**Density of states near the Fermi level, maximum atomic spin moment and substitution energy of point defects in crystals that contain rhodium**

Below are density of states near the Fermi level, maximum atomic spin moment and substitution energy for 8 point defects in crystals that contain rhodium. They come from calculations with PBEsol, carried out in VASP.

| crystal | crystal structure | defect | DOS within 0.4 eV of the Fermi level (states/eV per atom) | max. spin moment of an atom (μB) | substitution energy (eV) |
|---|---|---|---|---|---|
| Rh | fcc | Mn-doped, cell of 27 atoms | 1.31 | 2.6 | -0.5 |
| CoRh | WC type | Fe-doped, cell of 36 atoms | 1.27 | 2.7 | -0.1 |
| FeRh | CsCl type | Au-doped, cell of 32 atoms | 1.12 | 3.1 | 0.6 |
| MnRhSb | half-Heusler | In-doped, cell of 24 atoms | 0.68 | 3.7 | 1.2 |
| LiRh2As | Heusler | Co-doped, cell of 32 atoms | 0.49 | 0.7 | 0.7 |
| Al4CuRh | I422 | Mn-doped, cell of 24 atoms | 0.44 | 1.7 | 0.5 |
| Rh3Pb2Se2 | R-3m | Mn-doped, cell of 28 atoms | 0.44 | 4.3 | 1.1 |
| Al4RhIr | P4/mmm | Mn-doped, cell of 24 atoms | 0.38 | 0.7 | 1.4 |

There is a tendency for the density of states near the Fermi level to go down as the substitution energy goes up, with some exceptions. The tendency does not hold for In-doped MnRhSb and Mn-doped Al4CuRh. Although In-doped MnRhSb has the higher substitution energy, 1.2 eV compared with 0.5 eV, its density of states near the Fermi level of 0.68 states/eV per atom is higher than the 0.44 states/eV per atom of Mn-doped Al4CuRh. Mn-doped Al4RhIr has the highest substitution energy here, at 1.4 eV, and Mn-doped Rh the lowest, at -0.5 eV. All defects are taken as neutral. Their energies refer to atoms exchanged with the pure elements.